### Point defects in crystals that contain gallium and their calculated change in volume per atom, maximum gap near the Fermi level and distance to the site's neighbours

Listed below are the change in volume per atom, maximum gap near the Fermi level and distance to the site's neighbours of 11 point defects in crystals that contain gallium. The numbers come from calculations with SCAN as the method and GPAW 26.7.0 as the code.

| crystal | crystal structure | defect | change in volume (%) | max. gap near the Fermi level (eV) | mean distance to neighbours (Å) |
|---|---|---|---|---|---|
| Zn2Al3GaO8 | R-3m | Cu-doped, cell of 28 atoms | 0.02 | 2.701 | 1.96 |
| AlGa2N3 | I-4m2 | Sn-doped, cell of 30 atoms | 3.60 | 2.270 | 2.10 |
| Ga3AlN4 | P-43m | 16.7% Sn | 5.29 | 1.962 | 2.08 |
| Sc2Al3GaN6 | Amm2 | 16.7% C | 2.30 | 1.820 | 2.14 |
| Al2GaN3 | P3m1 | Hg-doped, cell of 24 atoms | 3.10 | 1.726 | 2.19 |
| GaP | I-4m2 | 25% Sn, +2.4% biaxial strain in the (001) plane | 5.42 | 1.206 | 2.60 |
| GaN | rock salt | 6.25% Co | −0.99 | 0.909 | 2.06 |
| Ga2AsP | R3m | 12.5% Si | −0.52 | 0.830 | 2.35 |
| Ga2In5P7 | Imm2 | Pb-doped, cell of 28 atoms | 1.70 | 0.610 | 2.70 |
| GaIn3P4 | Amm2 | 25% Se | 6.81 | 0.286 | 2.65 |
| GaInN2 | Pmn2_1 | 25% S | 18.84 | 0.253 | 2.44 |

No crystal here exceeds Pb-doped Ga2In5P7 in distance to the site's neighbours, which reaches 2.70 Å, and none falls below Cu-doped Zn2Al3GaO8, which comes to 1.96 Å. In most pairs of crystals, the one with the larger maximum gap near the Fermi level has the smaller distance to the site's neighbours. The maximum gap near the Fermi level of Sc2Al3GaN6 with 16.7% C is larger than that of GaN with 6.25% Co, 1.820 eV compared with 0.909 eV, and still its distance to the site's neighbours is larger: 2.14 Å for Sc2Al3GaN6 with 16.7% C, 2.06 Å for GaN with 6.25% Co. A further exception is GaP with 25% Sn: its maximum gap near the Fermi level of 1.206 eV is larger than that of Ga2AsP with 12.5% Si (0.830 eV), yet its distance to the site's neighbours of 2.60 Å is larger than that of Ga2AsP with 12.5% Si, which is 2.35 Å.